Using RPBE as implemented in SIESTA, we computed the band gap and mean nearest-neighbour distance of 11 crystals that contain hafnium, and the table shows them side by side. The mean atomic mass column is read off the formula, not computed in the runs.

| crystal | structure | mean atomic mass (u) | band gap (eV) | mean nearest-neighbour distance (Å) |
|---|---|---|---|---|
| Lu2HfSiO7 | Cm | 60.77 | 4.61 | 1.8690 |
| Hf2Au | I4/mmm | 184.65 | 0.00 | 3.0053 |
| HfSi2O6 | C222 | 36.74 | 5.17 | 1.6767 |
| Ba2HfTiO6 | P4mm | 59.70 | 2.36 | 2.1704 |
| HfTi3N2 | Amm2 | 58.35 | 0.00 | 2.1258 |
| ZrHfPb2O6 | P4mm | 78.01 | 2.33 | 2.1639 |
| ZrHfO4 | P4/nbm | 55.62 | 3.80 | 2.0963 |
| HfTiVN3 | P3m1 | 53.22 | 0.00 | 2.1558 |
| HfTi2N3 | C2/c | 52.71 | 0.00 | 2.1690 |
| HfTi2N3 | C2/m | 52.71 | 0.00 | 2.1690 |
| Zr3HfN4 | P-3m1 | 63.52 | 0.00 | 2.3030 |

The largest mean nearest-neighbour distance in the table belongs to Hf2Au, at 3.0053 Å, and the smallest mean nearest-neighbour distance to HfSi2O6, at 1.6767 Å. In most rows, mean nearest-neighbour distance and band gap pull in opposite directions: a larger mean nearest-neighbour distance usually comes with a smaller band gap. One pair that goes against it is Ba2HfTiO6 and HfTi3N2. Although Ba2HfTiO6 has the larger mean nearest-neighbour distance, 2.1704 Å compared with 2.1258 Å, its band gap of 2.36 eV is larger than the 0.00 eV of HfTi3N2. With mean nearest-neighbour distances of 2.1258 Å and 2.0963 Å, HfTi3N2 and ZrHfO4 are almost level in mean nearest-neighbour distance, but not in band gap, where they reach 0.00 eV and 3.80 eV.